Below are the lattice parameter a and band gap of 6 crystals of space group P4_32_12, all calculated with PBEsol using the unnamed code.

| crystal | a (Å) | band gap (eV) |
|---|---|---|
| Cu2S | 4.0391 | 0.6 |
| SiO2 | 5.0313 | 5.6 |
| Ge | 5.9216 | 0.5 |
| Ag2S | 4.4577 | 0.0 |
| GeO2 | 4.9828 | 3.4 |
| Si | 5.6323 | 1.0 |

Knowing the lattice parameter a of a crystal in this set says little about its band gap. At the top of the lattice parameter a range is Ge with 5.9216 Å, and at the bottom is Cu2S with 4.0391 Å.